Results for crystals of space group P4/mmm: formation energy and mean nearest-neighbour distance

The formation energy and mean nearest-neighbour distance of 10 crystals of space group P4/mmm were computed at the PET-MAD-S 1.6 level with UPET. The table below collects the results. Unlike the other columns, the mean atomic mass was obtained from the formula alone.

```
crystal	formation energy (eV/atom)	mean nearest-neighbour distance (Å)	mean atomic mass (u)
CdSnS2	-0.554	2.82	74
Cd2SeS	-0.691	2.78	84
MgZnS2	-1.199	2.56	38
Rb2CdPbI6	-1.226	3.22	125
SrLi4Se2I2	-1.568	2.70	59
Li4BrCl3	-1.712	2.87	27
LaYN2	-1.740	2.54	64
NaLiBr2	-1.846	2.87	47
SrMgS2	-1.914	2.85	44
Cs4TiSnCl12	-1.987	2.68	62
```

Rb2CdPbI6 had the largest mean nearest-neighbour distance in the table (3.22 Å), and LaYN2 had the smallest mean nearest-neighbour distance (2.54 Å). Comparing mean nearest-neighbour distance with mean atomic mass for these crystals gave no clear tendency in either direction.

The calculations did not settle whether every crystal listed can be made. Some are known only on paper.